# Overview of crystals that contain sulfur with calculated band gaps

We calculate the band gaps of 13 crystals that contain sulfur with LAK, using VASP, and collect the values in the table below. Before these calculations, we relax all crystal structures with PBEsol. The mean atomic mass in the table follows from the formula and is not a calculated result. Calculations of this kind do not show whether all of these crystals can be made, and some of them exist only on paper.

| crystal | structure | mean atomic mass (u) | band gap (eV) |
|---|---|---|---|
| SrC2S2N2 | C2/c | 29 | 4.23 |
| Al3S4 | Fd-3m | 30 | 0.00 |
| Co3S4 | Fd-3m | 44 | 0.00 |
| BaTiSO2 | P4/mmm | 50 | 0.99 |
| PbSO3 | P2_1/m | 57 | 4.01 |
| RuSnS4 | Cmmm | 58 | 0.00 |
| Mg2Cd2HgS5 | R3m | 63 | 1.63 |
| Zn4TeSe2S | Pm | 72 | 1.89 |
| NaBiS2 | I4_1/amd | 74 | 1.33 |
| LiInAg6S4 | I222 | 75 | 1.42 |
| Cd4Se3S | Pm-3m | 90 | 0.36 |
| Sn2TeS | P4/mmm | 99 | 0.00 |
| Hf3Sb2S3 | P-62m | 109 | 0.00 |

In this table, the mean atomic mass and the band gap show no clear relation.